The table lists the elastic constant C12, elastic constant C13 and minimum optical phonon frequency of 6 crystals of space group I4mm, calculated with PBEsol in GPAW 26.7.0. The mean atomic mass required no calculation. It was determined from the formula of each crystal.

\begin{tabular}{lrrrr}
\hline
crystal & mean atomic mass (u) & C12 (GPa) & C13 (GPa) & min. optical phonon at Γ (cm⁻¹) \\
\hline
Ca4SbAsO & 53.28 & 29.05 & 28.7 & 88 \\
AlNiCu & 49.74 & 180.58 & 153.9 & 209 \\
ZrHfZn & 111.70 & 76.79 & 100.6 & 135 \\
CrAlMo & 58.31 & 134.43 & 141.0 & 206 \\
YVAl6 & 37.72 & 60.89 & 48.5 & 148 \\
ZrIrSi3 & 73.54 & 156.27 & 121.8 & 84 \\
\hline
\end{tabular}

The highest elastic constant C13 was found for AlNiCu, at 153.9 GPa. The lowest elastic constant C13 belonged to Ca4SbAsO, at 28.7 GPa. As a tendency, the elastic constant C13 was higher for crystals with a higher elastic constant C12. ZrIrSi3 was an exception when compared with CrAlMo. Its elastic constant C12 was higher, 156.27 GPa against 134.43 GPa, and yet its elastic constant C13 was lower, 121.8 GPa against 141.0 GPa.